**Computed formation energy and density for a set of crystals of two elements**

For 6 crystals of two elements, the formation energy and density were calculated with PBE, using VASP 6.6.1. The table collects the results. The column of mean atomic masses is derived from the formulas rather than computed.

```
crystal            formation energy (eV/atom)  mean atomic mass (u)  density (g/cm³)
Ni5Ag2 (C2/m)                            0.19                  72.7             9.38
GaMo3 (Pm-3n)                           -0.16                  89.4             9.69
Si3Ge (R3m)                              0.02                  39.2             3.08
K3Ag (Cu3Au type)                        0.10                  56.3             1.93
Hf3Ti (P4/mmm)                           0.09                 145.8            11.44
GaAu (P3m1)                             -0.07                 133.3            12.00
```

The highest density belongs to GaAu (12.00 g/cm³), the lowest density to K3Ag (1.93 g/cm³). The mean atomic mass and the density tend to rise together: a higher mean atomic mass usually comes with a higher density. Compare K3Ag with Si3Ge: a higher mean atomic mass for K3Ag (56.3 u against 39.2 u) comes with a lower density (1.93 g/cm³ against 3.08 g/cm³). For K3Ag the mean atomic mass is larger than for Si3Ge, but the volume per atom is larger still, 48.4 Å³ against 21.2 Å³. Density being mean atomic mass over volume per atom, K3Ag ends up the less dense crystal.